### Crystals with the half-Heusler structure that contain germanium and their Young's modulus and Debye temperature

Table entries give the Young's modulus and Debye temperature for 7 crystals with the half-Heusler structure that contain germanium. These values come from LDA calculations carried out in VASP 6.6.1.

| crystal | Young's modulus (GPa) | elastic Debye temperature (K) |
|---|---|---|
| TiNiGe | 239 | 502 |
| HfPtGe | 180 | 284 |
| TiPtGe | 175 | 328 |
| ZrPtGe | 175 | 314 |
| LiAlGe | 127 | 505 |
| NaAlGe | 90 | 401 |
| MgCdGe | 62 | 248 |

In this table, the Debye temperature and the Young's modulus show no clear relation.